### Computed electron affinity and band gap for a set of films with (001) faces

The table lists the electron affinity and band gap of 6 films with (001) faces, calculated with vdW-DF-C09 in SIESTA. All crystal structures had been relaxed with PBEsol before these calculations.

| crystal | crystal structure | film | electron affinity (eV) | band gap (eV) |
|---|---|---|---|---|
| SiGeO4(001) | P2_1 | 14.1 Å | 5.05 | 2.923 |
| TiO2(001) | I4_1/amd | 12.0 Å | 4.70 | 1.373 |
| Si(001) | C2/m | 17.3 Å, H-capped | 4.18 | 0.714 |
| HfO2(001) | Pbca | 5.0 Å | 4.13 | 3.206 |
| Mg2ZnO3(001) | C2/m | 17.0 Å | 3.33 | 2.192 |
| SrZnO2(001) | Pnma | 16.9 Å | 2.95 | 2.043 |

The band gap ranged from 0.714 eV for Si(001) to 3.206 eV for HfO2(001). In this set of crystals, the band gap varied without any apparent dependence on the electron affinity. With 4.18 eV and 4.13 eV, Si(001) and HfO2(001) hardly differed in electron affinity. Their band gap, however, was 0.714 eV and 3.206 eV.